**Crystals of space group P-4m2, maximum zone-centre phonon frequency without LO shift, mean nearest-neighbour distance and minimum optical phonon frequency**

The data set covers 15 crystals of space group P-4m2. For each of them the table gives the maximum zone-centre phonon frequency without LO shift, mean nearest-neighbour distance and minimum optical phonon frequency, calculated with PET-OMat-S in UPET 0.3.1.

```
crystal     max. phonon at Γ, no LO shift (cm⁻¹)  mean nearest-neighbour distance (Å)  min. optical phonon at Γ (cm⁻¹)
In2SbP                                       262                                 2.68                             51.1
Nb6AlPt                                      285                                 2.67                             68.6
Na2FeCoAs2                                   280                                 2.57                            129.0
FeNi3PtRu3                                   243                                 2.56                            115.9
ZnPbS2                                       267                                 2.52                             57.4
MnCo2Ni4Pd                                   264                                 2.51                            132.2
Nb4Pd3P8                                     347                                 2.51                           -126.2
MnHgS2                                       269                                 2.47                             42.4
Al2Co2CuIr                                   394                                 2.43                           -115.9
Fe2PCl                                       299                                 2.29                            101.9
Mo8N5                                        644                                 2.11                           -156.0
HfNbO4                                       626                                 2.08                            107.9
MgZnO2                                       592                                 2.00                            109.7
ZrTiO4                                       652                                 1.99                           -140.8
Al2GaInN4                                    745                                 1.96                            119.1
```

Of all the crystals here, In2SbP has the largest mean nearest-neighbour distance (2.68 Å) and Al2GaInN4 the smallest mean nearest-neighbour distance (1.96 Å). On the whole, a larger mean nearest-neighbour distance goes with a lower maximum zone-centre phonon frequency without LO shift in this table. Nb6AlPt has a larger mean nearest-neighbour distance than MnCo2Ni4Pd (2.67 Å against 2.51 Å), yet its maximum zone-centre phonon frequency without LO shift is higher (285 cm⁻¹ against 264 cm⁻¹). A note on the phonon frequencies: negative entries stand for imaginary frequencies, and any such entry means that the structure is unstable in this form.